### Crystals that contain titanium compared by shear modulus, volume per atom and bulk modulus

Below are 10 crystals that contain titanium with their shear modulus, volume per atom and bulk modulus. The values come from PET-OMat-S calculations in UPET.

```
crystal        structure  shear modulus (GPa)  volume per atom (Å³)  bulk modulus (GPa)
Ti4TaN5            P-6m2                176.2                 10.09               268.3
Ti2CrN3           I4/mmm                141.6                  9.34               244.0
TiNb3O8             P2/m                102.2                 11.89               221.6
HfTi2NbO8           Cmm2                 98.0                 11.62               203.3
ZrTi2NbSi6Ge2         C2                 96.4                 15.45               132.2
Ti6AlGaC2         P4/mmm                 91.9                 14.51               149.7
TiTaRu2Si4          P2/m                 89.9                 14.61               174.3
TiTaAlRu            P4mm                 64.7                 16.00               154.9
Ti2V2Si3Ge          Fmm2                 59.9                 14.42               141.6
TiNbS4            P2_1/c                 48.0                 19.66                68.0
```

There is a general tendency for the bulk modulus to increase with the shear modulus. ZrTi2NbSi6Ge2 and TiTaAlRu go against this: ZrTi2NbSi6Ge2 has the higher shear modulus (96.4 GPa against 64.7 GPa), yet its bulk modulus is lower (132.2 GPa against 154.9 GPa).

Calculations of this sort leave open whether all these crystals can be made. Some have so far existed only on paper.